Calculated values of effective hole mass and formation energy follow for 14 crystals of space group Cc. Method: PBEsol. Program: Quantum ESPRESSO 7.5. Mean atomic mass comes from the chemical formula, not from the calculations.

| crystal | hole mass (mₑ) | formation energy (eV/atom) | mean atomic mass (u) |
|---|---|---|---|
| Ga3As2P | 0.12 | -0.341 | 65.00 |
| Zn3CdHgTe5 | 0.12 | -0.323 | 114.71 |
| Ga3AsP2 | 0.17 | -0.374 | 57.67 |
| ZnSiAsP | 0.21 | -0.238 | 49.84 |
| GaCuSeS | 0.22 | -0.533 | 61.08 |
| Al3AsP2 | 0.31 | -0.528 | 36.30 |
| AlGaSe3 | 0.40 | -0.677 | 66.72 |
| SiGeAs2O | 0.51 | -0.536 | 53.31 |
| Ga2CdO4 | 0.89 | -1.588 | 45.12 |
| Zn3AlGaN4 | 1.03 | -0.359 | 38.76 |
| GaAuO3 | 1.35 | -0.879 | 62.94 |
| Si3Ge3N8 | 1.41 | -0.706 | 29.59 |
| PtGeO3 | 1.79 | -0.815 | 63.14 |
| TiSiN2O | 1.91 | -1.793 | 23.99 |

- Mean effective hole mass: 1.45 mₑ for the 3 crystals that contain nitrogen, 0.55 mₑ for the rest.
- Sorting by formation energy roughly reverses the order by effective hole mass. A higher formation energy mostly means a smaller effective hole mass.
- An exception: Zn3AlGaN4 has a higher formation energy than GaCuSeS (-0.359 eV/atom, -0.533 eV/atom), but a larger effective hole mass (1.03 mₑ, 0.22 mₑ).